# Computed work function and density of states near the Fermi level for a set of films with (001) faces

The table below lists the work function and density of states near the Fermi level of 9 films with (001) faces. All values were calculated with PBE+SOC in GPAW 26.7.0. All calculations used structures that had been relaxed beforehand with PBE.

```
crystal          crystal structure                     film  work function (eV)  DOS within 0.2 eV of the Fermi level (states/eV per atom)
Rh(001)                          –  12 Å, Rh at the surface                 5.1                                                       1.53
TaB(001)                 rock salt                   11.5 Å                 4.9                                                       0.23
Au(001)                          –  12 Å, Au at the surface                 4.8                                                       0.31
Co2PtIrSi4(001)                  –   9 Å, Pt at the surface                 4.7                                                       0.42
HfSi(001)                     Pnma                   10.5 Å                 4.0                                                       0.61
HfC(001)                 rock salt                   14.0 Å                 4.0                                                       0.15
LaAs(001)                rock salt                    6.2 Å                 3.5                                                       0.05
LaSe(001)                rock salt                   12.2 Å                 2.5                                                       0.66
YS(001)                  rock salt                   11.1 Å                 2.4                                                       0.52
```

In this table, the density of states near the Fermi level and the work function show no clear relation to each other.